This table holds 17 crystals of four elements. Each row gives the mean nearest-neighbour distance and maximum atomic spin moment, calculated with r2SCAN in the unnamed code.

```
crystal,mean nearest-neighbour distance (Å),max. spin moment of an atom (μB)
Cu2Ag2TeO6 (C2/m),1.99,0.7
InNi2SbO6 (R3),2.02,1.6
VAlAsN (P3m1),2.05,1.7
Sr2CaRuO6 (I4/m),2.08,1.2
CuPb2TeO6 (I4/m),2.09,0.7
SrLaFe2O5 (P4/mmm),2.12,3.7
CaLaRu2O6 (Fm-3m),2.13,0.9
CsLiCoF4 (P4/mmm),2.16,2.5
Ba2TlRuO6 (Fm-3m),2.18,1.8
Ga2Co3GeSn (C2/c),2.43,0.9
Mn2FeCo2Ni7 (Pm),2.48,3.5
Mn3Ga2InNi6 (P-3m1),2.48,3.7
MnFe2Ni12Pt (R-3m),2.50,3.5
Mn2Fe4CoPt (P4/mmm),2.51,3.3
FeNi4Pd2Pt (P4mm),2.52,3.3
LaMnSbO (P4/nmm),2.57,4.1
MnFeNi2Pt4 (I4/mmm),2.66,3.9
```

Group the crystals. Those that contain manganese (6 of them) average 3.7 μB in maximum atomic spin moment. The remaining ones average 1.7 μB. Crystals with a larger maximum atomic spin moment mostly have a larger mean nearest-neighbour distance as well. Ga2Co3GeSn has a maximum atomic spin moment of 0.9 μB and a mean nearest-neighbour distance of 2.43 Å. SrLaFe2O5 has a larger maximum atomic spin moment, 3.7 μB. Its mean nearest-neighbour distance, 2.12 Å, is nonetheless smaller. This pair goes against the trend.